### Calculated minimum direct gap and mean nearest-neighbour distance of crystals that contain silicon

I ran PBE calculations in VASP for 13 crystals that contain silicon, and the table below gives the minimum direct gap and mean nearest-neighbour distance that came out of them.

| crystal | structure | minimum direct gap (eV) | mean nearest-neighbour distance (Å) |
|---|---|---|---|
| SiO2 | Ima2 | 5.8 | 1.62 |
| SiO2 | P2_13 | 5.6 | 1.62 |
| BeSiN2 | Pna2_1 | 5.3 | 1.75 |
| YAlSi2O7 | C2 | 4.8 | 1.71 |
| AlTlSiO4 | P6_3 | 4.3 | 1.86 |
| SnSiO4 | Pmn2_1 | 1.7 | 1.88 |
| TiSiO4 | P-42_1m | 1.6 | 1.82 |
| HfTi2Si3C6 | P31m | 1.2 | 1.94 |
| GaCuSiO4 | Cc | 1.0 | 1.71 |
| HfSiGeSe6 | P2 | 0.7 | 2.36 |
| Si5Ge7 | Cm | 0.4 | 2.41 |
| CaMg7Si4 | P-43m | 0.4 | 2.78 |
| Ca6SiGeO2 | Imm2 | 0.2 | 2.52 |

The mean nearest-neighbour distance and the minimum direct gap broadly run against each other here, so that a larger mean nearest-neighbour distance usually comes with a smaller minimum direct gap. Not every pair fits, though. AlTlSiO4 has a mean nearest-neighbour distance of 1.86 Å and GaCuSiO4 one of 1.71 Å, so AlTlSiO4 is the one with the larger mean nearest-neighbour distance, and still its minimum direct gap of 4.3 eV is larger than the 1.0 eV of GaCuSiO4.

Calculations like these leave open whether all of the crystals can be made, and some have so far only been described on paper.